## Crystals that contain strontium: band gap and elastic constant C12

What follows is a table of 15 crystals that contain strontium, each given with its band gap and elastic constant C12. None of these figures was measured: they come from calculations with PBEsol, carried out in Quantum ESPRESSO. The band gaps given by PBEsol generally fall below the measured ones.

| crystal | band gap (eV) | C12 (GPa) |
|---|---|---|
| SrIr2 (cubic Laves) | 0.0 | 134.15 |
| SrCd (CsCl type) | 0.0 | 20.47 |
| Sr2InSbO6 (P4/mmm) | 0.0 | 78.48 |
| SrSi2 (R-3m) | 0.0 | 38.15 |
| SrHfN2 (R-3m) | 0.2 | 81.49 |
| NaSrP (P4/nmm) | 0.3 | 1.13 |
| SrAl2C2 (P-3m1) | 0.4 | 51.41 |
| SrCa2Sb2 (P-3m1) | 1.1 | 27.14 |
| Sr2FeH6 (Fm-3m) | 1.2 | 25.28 |
| SrAl2Te4 (I422) | 1.3 | 19.92 |
| SrCa2Te3 (P-3m1) | 1.4 | 20.21 |
| Sr3PCl3 (Pm-3m) | 1.5 | 10.36 |
| Sr3Al2O6 (I4/mmm) | 2.1 | 141.69 |
| SrSb2O6 (P-31m) | 2.9 | 104.53 |
| SrBr2 (fluorite) | 4.1 | 15.78 |

Knowing the elastic constant C12 of one of these crystals says little about its band gap. Among these crystals, Sr3Al2O6 has the highest elastic constant C12, at 141.69 GPa, and NaSrP the lowest, at 1.13 GPa. Those 3 crystals that contain oxygen average 108.23 GPa in elastic constant C12, while the remaining ones average 37.12 GPa.